**Calculated work function and density of states near the Fermi level of films that contain silicon**

This table summarises the work function and density of states near the Fermi level of 10 films that contain silicon. Each value comes from a PBE calculation run in VASP 6.6.1. Structural relaxation was carried out separately, using LDA, before the properties were calculated.

```json
[
  {"crystal": "NiPtSi2(010)", "crystal structure": "Pmc2_1", "film": "22.9 Å", "work function (eV)": 4.661, "DOS within 0.2 eV of the Fermi level (states/eV per atom)": 0.4},
  {"crystal": "LiZrSiP(100)", "crystal structure": "P4/nmm", "film": "7.1 Å", "work function (eV)": 4.006, "DOS within 0.2 eV of the Fermi level (states/eV per atom)": 0.4},
  {"crystal": "Pt2SiGe(100)", "crystal structure": "Pmn2_1", "film": "5.4 Å", "work function (eV)": 4.739, "DOS within 0.2 eV of the Fermi level (states/eV per atom)": 0.4},
  {"crystal": "WMoSi4(110)", "crystal structure": "P4/mmm", "film": "9.0 Å", "work function (eV)": 4.273, "DOS within 0.2 eV of the Fermi level (states/eV per atom)": 0.4},
  {"crystal": "Cu3Pt3Si2Sn4(10-10)", "crystal structure": "–", "film": "11 Å, Si at the surface", "work function (eV)": 4.685, "DOS within 0.2 eV of the Fermi level (states/eV per atom)": 0.4},
  {"crystal": "HfSi(100)", "crystal structure": "Pnma", "film": "6.8 Å", "work function (eV)": 2.827, "DOS within 0.2 eV of the Fermi level (states/eV per atom)": 0.5},
  {"crystal": "TiTaSi2(100)", "crystal structure": "Cmmm", "film": "10.5 Å", "work function (eV)": 4.064, "DOS within 0.2 eV of the Fermi level (states/eV per atom)": 0.6},
  {"crystal": "SrSi(100)", "crystal structure": "–", "film": "9 Å, Sr at the surface", "work function (eV)": 3.218, "DOS within 0.2 eV of the Fermi level (states/eV per atom)": 0.7},
  {"crystal": "LaNiSi(110)", "crystal structure": "I4_1md", "film": "7.3 Å", "work function (eV)": 3.382, "DOS within 0.2 eV of the Fermi level (states/eV per atom)": 0.7},
  {"crystal": "MnCo2Si(110)", "crystal structure": "Heusler", "film": "5.8 Å", "work function (eV)": 4.740, "DOS within 0.2 eV of the Fermi level (states/eV per atom)": 0.8}
]
```

In terms of work function, the extremes are MnCo2Si(110) (4.740 eV) and HfSi(100) (2.827 eV). Within this set, knowing the density of states near the Fermi level of a crystal says little about its work function. The 3 crystals that contain platinum have a mean work function of 4.695 eV, compared with 3.787 eV for the rest.